**Point defects in crystals that contain arsenic: defect formation energy, maximum shift of a host atom and outward shift of the neighbours**

Below are 9 point defects in crystals that contain arsenic. For each, defect formation energy, maximum shift of a host atom and outward shift of the neighbours were calculated with PET-OMat-S, using UPET.

| crystal | crystal structure | defect | defect formation energy (eV) | max. shift of a host atom (Å) | mean outward shift of neighbours (Å) |
|---|---|---|---|---|---|
| AlInSbAs | Pmm2 | In vacancy, cell of 31 atoms | 2.254 | 0.58 | −0.374 |
| In3AsP2 | P3m1 | As-on-In antisite (next to 3 As and 1 P), cell of 24 atoms | 1.381 | 0.07 | −0.039 |
| Al6GaAs7 | R3m | As-on-Al antisite (site 3 of 6), cell of 42 atoms | 2.127 | 0.14 | 0.131 |
| In2AsP | P3m1 | P vacancy (site 2 of 2), cell of 31 atoms | 2.136 | 0.23 | −0.101 |
| GaInAs2 | Cm | As vacancy (site 3 of 6), cell of 23 atoms | 2.235 | 0.51 | −0.014 |
| GaIn3As3P | R3m | As-on-P antisite, cell of 32 atoms | −0.137 | 0.06 | 0.061 |
| AlGa2InAs4 | P-4m2 | As vacancy (next to 2 Ga and 2 In), cell of 63 atoms | 2.095 | 0.56 | −0.049 |
| Zn3CdAs8 | C222 | Cd-on-Zn antisite (site 2 of 2), cell of 24 atoms | 0.123 | 0.15 | 0.130 |
| Ga3As2P | P3m1 | Ga vacancy (site 6 of 6), cell of 35 atoms | 3.143 | 0.22 | −0.203 |

The outward shift of the neighbours is largest for the As-on-Al antisite in Al6GaAs7 (0.131 Å) and smallest for the In vacancy in AlInSbAs (−0.374 Å). Sorted by outward shift of the neighbours, the crystals show a mostly falling defect formation energy. A crystal with a larger outward shift of the neighbours usually has a lower defect formation energy. Compare the As-on-Al antisite in Al6GaAs7 and the As-on-In antisite in In3AsP2. For the As-on-Al antisite in Al6GaAs7, the outward shift of the neighbours is 0.131 Å, for the As-on-In antisite in In3AsP2 it is −0.039 Å. So the outward shift of the neighbours of the As-on-Al antisite in Al6GaAs7 is larger. But the defect formation energy of the As-on-Al antisite in Al6GaAs7, 2.127 eV, is higher than that of the As-on-In antisite in In3AsP2, 1.381 eV. The outward shift of the neighbours is almost equal for the As-on-Al antisite in Al6GaAs7 (0.131 Å) and the Cd-on-Zn antisite in Zn3CdAs8 (0.130 Å). The defect formation energy is not: 2.127 eV for the As-on-Al antisite in Al6GaAs7, 0.123 eV for the Cd-on-Zn antisite in Zn3CdAs8.

Conditions: neutral defects, with atoms exchanged with the pure elements.